## Results for crystals with the hcp structure: mean nearest-neighbour distance and lattice parameter c

This table holds calculated mean nearest-neighbour distance and lattice parameter c for 11 crystals with the hcp structure, obtained with SevenNet-0 in SevenNet.

```
crystal	mean nearest-neighbour distance (Å)	c (Å)
Co	2.47	4.0137
Ni	2.48	4.0635
Ru	2.67	4.2932
Ir	2.74	4.4556
Hf	3.16	5.1362
Nb	2.90	5.2179
Sb	3.39	5.5365
Cd	3.04	5.7505
Y	3.58	5.8519
La	3.74	6.1126
Na	3.76	6.1357
```

At the top of the range in mean nearest-neighbour distance stood Na with 3.76 Å, and at the bottom Co with 2.47 Å. On the whole, the mean nearest-neighbour distance rose with the lattice parameter c, though not in every case. A counterexample was Nb compared with Hf. Its lattice parameter c of 5.2179 Å exceeded the 5.1362 Å of Hf, but its mean nearest-neighbour distance of 2.90 Å was smaller than the 3.16 Å of Hf.